### The mean nearest-neighbour distance, density and effective hole mass of crystals of four elements

I ran RPBE calculations in SIESTA for 12 crystals of four elements, and the table collects the resulting mean nearest-neighbour distance, density and effective hole mass.

| crystal | structure | mean nearest-neighbour distance (Å) | density (g/cm³) | hole mass (mₑ) |
|---|---|---|---|---|
| Al2GaInO6 | R3 | 1.955 | 5.3 | 2.2 |
| HfTi2SnO8 | Imm2 | 1.994 | 6.0 | 2.2 |
| KScHf2O6 | Amm2 | 2.106 | 6.2 | 1.8 |
| KHf2BiO6 | Amm2 | 2.170 | 7.8 | 1.8 |
| ZrSi2SnO8 | Immm | 1.876 | 5.1 | 1.7 |
| KYHf2O6 | Amm2 | 2.160 | 6.7 | 1.7 |
| Si2GeSnO8 | Pmmm | 1.868 | 5.2 | 1.7 |
| LaGa2BiO6 | R32 | 2.107 | 7.7 | 1.6 |
| Zr4Co4Sb3As | P-43m | 2.626 | 7.6 | 1.4 |
| Cs6TeSF2 | Fm-3m | 3.217 | 3.9 | 1.2 |
| Ba2Hf2S3O3 | Fmmm | 2.457 | 6.3 | 0.7 |
| Mg5TeSe2S2 | R3m | 2.588 | 2.8 | 0.5 |

If I separate the 3 crystals that contain sulfur from the others, their mean effective hole mass comes to 0.8 mₑ, compared with 1.8 mₑ. As a rule of thumb, the effective hole mass and the mean nearest-neighbour distance pull in opposite directions here: where the effective hole mass is larger, the mean nearest-neighbour distance tends to be smaller. The rule does not hold for HfTi2SnO8 compared with Si2GeSnO8. Its effective hole mass is larger (2.2 mₑ versus 1.7 mₑ), but its mean nearest-neighbour distance is larger (1.994 Å versus 1.868 Å).